Computed work function, density of states near the Fermi level and mean nearest-neighbour distance for sheets that contain sulfur

Below are 6 sheets that contain sulfur. The columns give their work function, density of states near the Fermi level and mean nearest-neighbour distance. These values come from r2SCAN calculations in VASP.

| crystal | work function (eV) | DOS within 0.2 eV of the Fermi level (states/eV per atom) | mean nearest-neighbour distance (Å) |
|---|---|---|---|
| ReSnS4 | 5.654 | 0.14 | 2.43 |
| TiSnSe3S | 6.131 | 0.17 | 2.54 |
| ZrReS4 | 6.012 | 0.23 | 2.43 |
| FeS | 4.918 | 0.44 | 2.15 |
| PtS | 5.496 | 0.51 | 2.32 |
| TiMoSe2S2 | 5.344 | 0.55 | 2.46 |

The work function mostly falls as the density of states near the Fermi level grows. A few crystals may break this pattern. An exception: TiSnSe3S has a density of states near the Fermi level of 0.17 states/eV per atom, above the 0.14 states/eV per atom of ReSnS4. Its work function, 6.131 eV, is larger than the 5.654 eV of ReSnS4.